Results for point defects in crystals that contain molybdenum: change in volume per atom, substitution energy and distance to the site's neighbours

Calculated values of change in volume per atom, substitution energy and distance to the site's neighbours are given for 9 point defects in crystals that contain molybdenum. All calculations were carried out in UPET 0.3.1 at the PET-OMAD-S level.

```
crystal      crystal structure                      defect  change in volume (%)  substitution energy (eV)  mean distance to neighbours (Å)
MoN                     P6_3mc  Sc-doped, cell of 32 atoms                 0.722                    -2.275                           2.1897
Ta2WMoC4                  Amm2   S-doped, cell of 24 atoms                 2.820                    -0.948                           2.3428
TiNb3Mo2C3                P3m1  Ta-doped, cell of 36 atoms                 0.284                     0.149                           2.1571
TaNbMo4P6                   Cm   S-doped, cell of 24 atoms                -0.002                     0.360                           2.4546
NbWMo                     P3m1  Zr-doped, cell of 27 atoms                 0.591                     0.398                           2.7958
TaNbAl12Mo2               Pmmm   W-doped, cell of 32 atoms                -0.094                     0.496                           2.7763
MoSiAs                  P4/nmm  Ge-doped, cell of 24 atoms                 0.772                     0.538                           2.5676
TiAl10Mo                   R-3  Sn-doped, cell of 48 atoms                 1.095                     0.608                           2.8697
Re3MoTe4S4                 R3m  Bi-doped, cell of 24 atoms                 0.831                     0.666                           2.8509
```

The substitution energy ranges from -2.275 eV for Sc-doped MoN to 0.666 eV for Bi-doped Re3MoTe4S4. For most crystals in the table, a higher substitution energy is accompanied by a larger distance to the site's neighbours. One deviation is found for Ge-doped MoSiAs and Zr-doped NbWMo. The substitution energy is 0.538 eV for Ge-doped MoSiAs and 0.398 eV for Zr-doped NbWMo, while the distance to the site's neighbours is 2.5676 Å and 2.7958 Å, so the distance to the site's neighbours of Ge-doped MoSiAs is smaller despite its higher substitution energy.

The defects are neutral, and their energies are given for atoms exchanged with the pure elements.